Mean nearest-neighbour distance and formation energy of crystals of three elements

I calculated the mean nearest-neighbour distance and formation energy of 13 crystals of three elements with PBEsol in the unnamed code, and the results are in the table below.

<table>
<tr><th>crystal</th><th>mean nearest-neighbour distance (Å)</th><th>formation energy (eV/atom)</th></tr>
<tr><td>Pt4SiGe (P4/mmm)</td><td>2.47</td><td>-0.58</td></tr>
<tr><td>BeSiAs2 (R3m)</td><td>2.26</td><td>-0.14</td></tr>
<tr><td>BaNb3O6 (R3m)</td><td>2.12</td><td>-2.28</td></tr>
<tr><td>Mg14VGa (Amm2)</td><td>3.04</td><td>0.07</td></tr>
<tr><td>WSn3O8 (Immm)</td><td>2.01</td><td>-1.74</td></tr>
<tr><td>YNbO4 (P-4m2)</td><td>2.09</td><td>-3.03</td></tr>
<tr><td>MgNbMo2 (P2/m)</td><td>2.69</td><td>0.24</td></tr>
<tr><td>ThAl2Au2 (P4/nmm)</td><td>2.68</td><td>-0.73</td></tr>
<tr><td>VMo2N3 (R32)</td><td>2.11</td><td>-0.82</td></tr>
<tr><td>TiCr3O6 (R3)</td><td>1.95</td><td>-2.24</td></tr>
<tr><td>Rb2PbO2 (P2_12_12_1)</td><td>2.40</td><td>-1.24</td></tr>
<tr><td>GaCuS2 (Pmn2_1)</td><td>2.38</td><td>-0.26</td></tr>
<tr><td>HfTiSe4 (Pc)</td><td>2.56</td><td>-1.09</td></tr>
</table>

On the whole, the mean nearest-neighbour distance tends to be larger where the formation energy is higher. This does not hold for BeSiAs2 and HfTiSe4. Although BeSiAs2 has a higher formation energy, -0.14 eV/atom against -1.09 eV/atom, its mean nearest-neighbour distance of 2.26 Å is smaller than the 2.56 Å of HfTiSe4. Of WSn3O8 and BaNb3O6, WSn3O8 has the higher formation energy, -1.74 eV/atom to -2.28 eV/atom, and still its mean nearest-neighbour distance (2.01 Å) is smaller than that of BaNb3O6 (2.12 Å). So this pair breaks the tendency too. Mg14VGa has the largest mean nearest-neighbour distance in the table, 3.04 Å, and TiCr3O6 the smallest, 1.95 Å.